# Computed mean nearest-neighbour distance and formation energy for crystals that contain zinc

We computed the mean nearest-neighbour distance and formation energy of 13 crystals that contain zinc at the PET-OMat-S level in UPET 0.3.1, and the table gathers the values.

| crystal | structure | mean nearest-neighbour distance (Å) | formation energy (eV/atom) |
|---|---|---|---|
| ZnCd9Hg2S12 | Cm | 2.5266 | -0.57 |
| Zn3As2 | P4_2/nmc | 2.4794 | -0.14 |
| ZnSnN2 | P-6m2 | 2.1223 | 0.23 |
| NaScZn4N4 | P2/m | 2.0877 | -0.33 |
| ZnFe | CsCl type | 2.5436 | 0.11 |
| Mn3Zn | I4/mmm | 2.5826 | 0.08 |
| Mg2ZnS3 | P-3m1 | 2.5862 | -1.11 |
| La2Zn6Si3Pb | P-6m2 | 2.7243 | -0.11 |
| Zn2GeSnAs4 | Ama2 | 2.4876 | -0.14 |
| MgZn4S5 | Imm2 | 2.3676 | -0.93 |
| MnZn3 | P6_3/mmc | 2.6736 | -0.03 |
| ZnCdSnPb2Se5 | Cm | 2.7601 | -0.48 |
| Mn3Zn2Tl | P4/mmm | 2.6890 | 0.22 |

In this table, the formation energy shows no clear dependence on the mean nearest-neighbour distance. The formation energy ranges from -1.11 eV/atom for Mg2ZnS3 to 0.23 eV/atom for ZnSnN2.